Here we report calculated maximum shift of a host atom, defect formation energy and outward shift of the neighbours for 13 point defects in crystals that contain gallium. All values come from PET-OMAD-S calculations run in UPET.

\begin{tabular}{lrrrrr}
\hline
crystal & crystal structure & defect & max. shift of a host atom (Å) & defect formation energy (eV) & mean outward shift of neighbours (Å) \\
\hline
GaInAs2 & R3m & In-on-Ga antisite, cell of 28 atoms & 0.139 & 0.12 & 0.139 \\
Ga2In2AsP3 & R3m & In-on-Ga antisite (next to 1 As and 3 P), cell of 32 atoms & 0.158 & 0.24 & 0.118 \\
Ga5In3As8 & Amm2 & In-on-As antisite (site 1 of 5), cell of 32 atoms & 0.186 & 1.98 & 0.108 \\
Li3GaIn & R3m & In-on-Ga antisite, cell of 35 atoms & 0.105 & 0.01 & 0.041 \\
GaIn2As3 & Imm2 & Ga-on-As antisite (next to 2 Ga and 2 In), −1\% biaxial strain in the (001) plane, cell of 30 atoms & 0.085 & 1.67 & -0.039 \\
GaInAsP & R3m & P-on-Ga antisite, cell of 28 atoms & 0.148 & 2.03 & -0.056 \\
Ga3Bi2As & Imm2 & Ga-on-As antisite, cell of 30 atoms & 0.105 & 1.04 & -0.058 \\
GaIn & CsCl type & Ga vacancy, cell of 31 atoms & 0.094 & 0.11 & -0.094 \\
Al4Ga3P7 & R3m & Ga vacancy (site 2 of 3), cell of 41 atoms & 0.231 & 4.42 & -0.156 \\
Ga3AlAs4 & I222 & Al vacancy, +0.5\% biaxial strain in the (100) plane, cell of 31 atoms & 0.217 & 3.35 & -0.212 \\
Ga5SbAs4 & Cm & As vacancy (site 2 of 4), cell of 29 atoms & 0.671 & 2.92 & -0.237 \\
AlGa2BAs4 & P3m1 & B-on-Ga antisite (site 1 of 2), cell of 32 atoms & 0.294 & 1.19 & -0.250 \\
GaAl3As4 & Cm & Ga vacancy, cell of 31 atoms & 0.270 & 3.50 & -0.265 \\
\hline
\end{tabular}

On the whole, the maximum shift of a host atom rises with the defect formation energy. Compare the Ga-on-As antisite in GaIn2As3 and the In-on-Ga antisite in GaInAs2. The Ga-on-As antisite in GaIn2As3 has the higher defect formation energy, 1.67 eV against 0.12 eV, yet the maximum shift of a host atom of the Ga-on-As antisite in GaIn2As3, at 0.085 Å, is smaller than the 0.139 Å of the In-on-Ga antisite in GaInAs2. The maximum shift of a host atom ranges from 0.085 Å for the Ga-on-As antisite in GaIn2As3 to 0.671 Å for the As vacancy in Ga5SbAs4.

Each defect is neutral, and its energy is defined for atoms exchanged with the pure elements.